# The Debye temperature and density of states near the Fermi level of crystals that contain germanium

We calculated the Debye temperature and density of states near the Fermi level of 11 crystals that contain germanium. The calculations used PBEsol and were run in VASP.

```
crystal     structure  elastic Debye temperature (K)  DOS within 0.2 eV of the Fermi level (states/eV per atom)
NaGe2       CdI2 type                            240                                                      0.451
Si3Ge2Sn         P3m1                            392                                                      0.096
La2SiGe          Amm2                            288                                                      0.879
WMoGe             R3m                            262                                                      0.577
Co3NiSi3Ge         R3                            561                                                      0.391
LaAlGe         I4_1md                            351                                                      0.183
TaWGe4         P4/mmm                            453                                                      0.288
BaAlGe         I4_1md                            285                                                      0.658
W2Si3Ge          P4mm                            572                                                      0.120
CaGe             Cmcm                            350                                                      0.438
Ac2ZnGe       Heusler                            175                                                      0.877
```

The Debye temperature is highest for W2Si3Ge (572 K) and lowest for Ac2ZnGe (175 K). In general, a higher Debye temperature goes with a lower density of states near the Fermi level. La2SiGe and NaGe2 break the tendency. With 288 K, La2SiGe has a higher Debye temperature than NaGe2, which has 240 K. Yet the density of states near the Fermi level of La2SiGe, 0.879 states/eV per atom, is higher than that of NaGe2, 0.451 states/eV per atom. The mean Debye temperature is 453 K for the 4 crystals that contain silicon, and 302 K for the others.